For this exercise, the surface energy, density of states near the Fermi level and work function of 7 films with (110) faces that contain carbon were calculated with PBEsol, using GPAW, and collected in the table below.

| crystal | crystal structure | film | surface energy (J/m²) | DOS within 0.2 eV of the Fermi level (states/eV per atom) | work function (eV) |
|---|---|---|---|---|---|
| MoC(110) | zinc blende | 9.9 Å | 2.03 | 0.60 | 4.871 |
| TiC(110) | rock salt | 7.6 Å | 3.95 | 0.43 | 4.112 |
| NbC(110) | rock salt | 12.6 Å | 3.42 | 0.44 | 3.918 |
| HfC(110) | rock salt | 9.8 Å | 3.92 | 0.32 | 3.598 |
| ZrVC2(110) | P4/mmm | 6.7 Å | 1.26 | 0.36 | 3.434 |
| Hf3C2N(110) | I4/mmm | 6.9 Å | 1.86 | 0.22 | 3.250 |
| LaC2(110) | I4/mmm | 11.0 Å | 0.65 | 0.35 | 2.535 |

- The work function was largest for MoC(110) and smallest for LaC2(110), with values of 4.871 eV and 2.535 eV.
- Crystals with a higher density of states near the Fermi level mostly had a larger work function as well, though the tendency was not strict.
- One exception was NbC(110). Its density of states near the Fermi level of 0.44 states/eV per atom was higher than the 0.43 states/eV per atom of TiC(110), but its work function of 3.918 eV was smaller than the 4.112 eV of TiC(110).